The distance to the site's neighbours and change in volume per atom in this table were calculated for 10 point defects in crystals that contain zinc with PET-MAD-S 1.6. The calculations were run in UPET.

```
crystal     crystal structure                                                                defect  mean distance to neighbours (Å)  change in volume (%)
MgZnO2                   Amm2                   12.5% Al, −0.5% biaxial strain in the (10-10) plane                            1.891                -0.485
MgZn3O4                  P3m1                                                                 25% N                            1.973                 0.025
Zn3BeS4                  P3m1                                             P-doped, cell of 32 atoms                            2.215                 0.363
ZnHg2Te2Se              I-4m2                                                                 10% P                            2.404                -2.445
ZnIn2Se4                  I-4  Ga-doped, +0.75% biaxial strain in the (001) plane, cell of 35 atoms                            2.440                 0.473
Cu2ZnSnSe4              I-42m                                                              12.5% Pt                            2.477                 0.731
ZnCd3S4                 P-43m                                            Se-doped, cell of 32 atoms                            2.582                 0.827
ZnCu                     R-3m                                            Ga-doped, cell of 32 atoms                            2.618                 0.384
ZnTe                   P6_222                                                              8.33% Bi                            2.677                 0.462
ZnCdHgTe3                P3m1  Bi-doped, −2.4% biaxial strain in the (0001) plane, cell of 24 atoms                            3.012                 2.752
```

Taken as a whole, the table shows a tendency for the distance to the site's neighbours to be larger in crystals whose change in volume per atom is larger. Not every pair follows the pattern. For MgZn3O4 with 25% N and ZnHg2Te2Se with 10% P, the changes in volume per atom are 0.025 % and -2.445 %, so MgZn3O4 with 25% N has the larger change in volume per atom, yet the distances to the site's neighbours are 1.973 Å and 2.404 Å, and the distance to the site's neighbours of MgZn3O4 with 25% N is the smaller one. Among these crystals, Bi-doped ZnCdHgTe3 has the largest change in volume per atom, at 2.752 %, and ZnHg2Te2Se with 10% P the smallest, at -2.445 %.